The table lists the band gap on the k-point mesh, volume per atom and net spin moment per atom of 8 crystals of four elements, calculated with PBE+U in VASP. Gaps under 0.1 eV are given as zero. The formula alone fixes the mean atomic mass, so it is not a result of the calculations.

```
crystal            mean atomic mass (u)  gap on the k-point mesh (eV)  volume per atom (Å³)  net moment per atom (μB)
LiHf2FeF11 (C2/m)                 41.92                          4.26                  14.0                      0.27
MnCrBi2O6 (C2/c)                  62.09                          0.96                  12.7                      0.70
CaFe2As2O8 (P1)                   33.05                          2.24                  14.9                      0.61
Ca2CrCoO5 (Cc)                    30.12                          1.23                  12.5                      0.00
Li3Ti2VO6 (C2/m)                  21.96                          0.00                   9.4                      0.00
KVGeO4 (Pna2_1)                   32.38                          2.10                  16.9                      0.29
K2MnCrF7 (Imma)                   28.92                          2.75                  15.7                      0.73
MnCo3SiO7 (P6_3)                  30.98                          1.75                  10.7                      0.00
```

As a tendency, the volume per atom is larger where the band gap on the k-point mesh is larger. LiHf2FeF11 and KVGeO4 go against it. Although the band gap on the k-point mesh of LiHf2FeF11 (4.26 eV) is larger than that of KVGeO4 (2.10 eV), its volume per atom (14.0 Å³) is smaller than the 16.9 Å³ of KVGeO4.